## Calculated maximum shift of a host atom, outward shift of the neighbours, defect formation energy and gap between filled and empty levels of point defects in crystals that contain carbon

Runs with r2SCAN in VASP give the maximum shift of a host atom, outward shift of the neighbours, defect formation energy and gap between filled and empty levels of 12 point defects in crystals that contain carbon shown below.

| crystal | crystal structure | defect | max. shift of a host atom (Å) | mean outward shift of neighbours (Å) | defect formation energy (eV) | gap between filled and empty levels (eV) |
|---|---|---|---|---|---|---|
| Si5SnC6 | P31m | C vacancy (site 2 of 3), cell of 35 atoms | 0.0 | 0.0 | 5.462 | 0.00 |
| TiSiC2 | P3m1 | Si-on-Ti antisite (site 2 of 2), cell of 32 atoms | 0.1 | -0.1 | 0.487 | 1.32 |
| Si4SnC5 | I-4 | C-on-Si antisite, cell of 40 atoms | 0.2 | -0.2 | 4.144 | 1.96 |
| LiC | Immm | Li vacancy, cell of 31 atoms | 0.2 | 0.1 | 4.633 | 0.00 |
| TiC | zinc blende | Ti vacancy, cell of 53 atoms | 0.3 | 0.3 | 8.528 | 0.00 |
| KCSN | Pbcm | K vacancy, cell of 31 atoms | 0.3 | 0.2 | 4.393 | 0.00 |
| SiC | P3m1 | Si vacancy (site 5 of 5), cell of 39 atoms | 0.3 | 0.3 | 6.541 | 0.54 |
| CaCO3 | R-3c | O vacancy, cell of 29 atoms | 0.4 | -0.3 | 4.972 | 3.67 |
| Si7Ge2C3 | Cm | Ge-on-C antisite (site 1 of 3), cell of 36 atoms | 0.4 | 0.3 | -0.992 | 0.00 |
| Si5C3 | P-43m | C vacancy, cell of 31 atoms | 0.4 | 0.1 | -0.227 | 0.24 |
| MgGeCS | Pmm2 | S-on-Ge antisite, cell of 32 atoms | 0.4 | -0.2 | 1.898 | 0.75 |
| Si6GeC5 | P31m | Si vacancy (site 3 of 3), cell of 35 atoms | 1.8 | 0.1 | 3.080 | 0.05 |

Across the table, outward shifts of the neighbours and gaps between filled and empty levels mostly move in opposite directions. Exceptions exist, among them the Si vacancy in SiC and the C vacancy in Si5SnC6. The outward shift of the neighbours of the Si vacancy in SiC is larger (0.3 Å versus 0.0 Å), while its gap between filled and empty levels is larger (0.54 eV versus 0.00 eV).

The defect energies use the pure elements as the source and sink of atoms. The defects themselves are neutral.